The table below lists product of resistivity and mean free path and elastic constant C33 for 11 crystals that contain molybdenum, calculated with r2SCAN in the unnamed plane-wave code.

| crystal | resistivity × mean free path (×10⁻¹⁶ Ω m²) | C33 (GPa) |
|---|---|---|
| Mo2SbP (P-6m2) | 10.9 | 376.13 |
| W2MoC3 (P-6m2) | 22.8 | 955.53 |
| Ta3MoC2 (P3m1) | 17.6 | 515.06 |
| TaMo2C2N (P-3m1) | 8.0 | 503.69 |
| WMoB (P3m1) | 10.3 | 538.23 |
| Pd3Mo (I4/mmm) | 9.9 | 321.85 |
| HfMoSi (P3m1) | 14.8 | 247.72 |
| NbMo3 (P4/mmm) | 7.8 | 453.15 |
| Mo2SiP (P-6m2) | 12.7 | 443.22 |
| TiAlMo2 (P4/mmm) | 11.4 | 341.81 |
| TaWMoAs3 (P3m1) | 13.6 | 399.34 |

I see no consistent connection between elastic constant C33 and product of resistivity and mean free path in these data. For the 3 entries that contain carbon, the average product of resistivity and mean free path comes to 16.1 ×10⁻¹⁶ Ω m², and for the remainder to 11.4 ×10⁻¹⁶ Ω m².